The table lists the lattice parameter a, density of states near the Fermi level and elastic constant C11 of 7 crystals of the CsCl type. All values were calculated with PBEsol in VASP 6.6.1.

<table>
<tr><th>crystal</th><th>a (Å)</th><th>DOS within 0.2 eV of the Fermi level (states/eV per atom)</th><th>C11 (GPa)</th></tr>
<tr><td>CdAu</td><td>3.323</td><td>0.25</td><td>116.9</td></tr>
<tr><td>NaAg</td><td>3.492</td><td>0.28</td><td>22.4</td></tr>
<tr><td>LiSc</td><td>3.450</td><td>1.45</td><td>52.8</td></tr>
<tr><td>MgAg</td><td>3.283</td><td>0.28</td><td>91.0</td></tr>
<tr><td>BeAu</td><td>2.928</td><td>0.23</td><td>219.3</td></tr>
<tr><td>CuAg</td><td>3.039</td><td>0.31</td><td>134.8</td></tr>
<tr><td>MgHg</td><td>3.437</td><td>0.34</td><td>64.3</td></tr>
</table>

Where the lattice parameter a is larger, the elastic constant C11 is usually lower. Compare CdAu and MgAg. The lattice parameter a is 3.323 Å for CdAu and 3.283 Å for MgAg. The elastic constant C11 of CdAu, 116.9 GPa, is nevertheless higher than that of MgAg, 91.0 GPa. At 219.3 GPa, the elastic constant C11 of BeAu is the highest in the set. The elastic constant C11 of NaAg is the lowest, at 22.4 GPa.